This table collects calculated work function and density of states near the Fermi level for 6 films with (001) faces, obtained with PBE+D3 in GPAW. Before these calculations, the structures were relaxed with a different method, PBEsol.

| crystal | crystal structure | film | work function (eV) | DOS within 0.2 eV of the Fermi level (states/eV per atom) |
|---|---|---|---|---|
| MgAg2(001) | – | 10 Å, Ag at the surface | 4.1 | 0.31 |
| Au(001) | fcc | 4.1 Å | 4.9 | 0.30 |
| In2Cd(001) | C2/m | 22.8 Å | 4.0 | 0.44 |
| NaTl2Ag(001) | – | 8 Å, Ag at the surface | 3.8 | 0.70 |
| Ag(001) | fcc | 16.2 Å | 4.3 | 0.26 |
| NaTl(001) | – | 8 Å, Na at the surface | 3.0 | 0.67 |

The density of states near the Fermi level of NaTl2Ag(001), 0.70 states/eV per atom, is the highest value in the table, and that of Ag(001), 0.26 states/eV per atom, is the lowest. As a tendency, the work function decreases as the density of states near the Fermi level increases, so crystals with a higher density of states near the Fermi level mostly show a smaller work function. Compared with Ag(001), Au(001) has a higher density of states near the Fermi level (0.30 states/eV per atom against 0.26 states/eV per atom) but a larger work function (4.9 eV against 4.3 eV), which runs against the trend.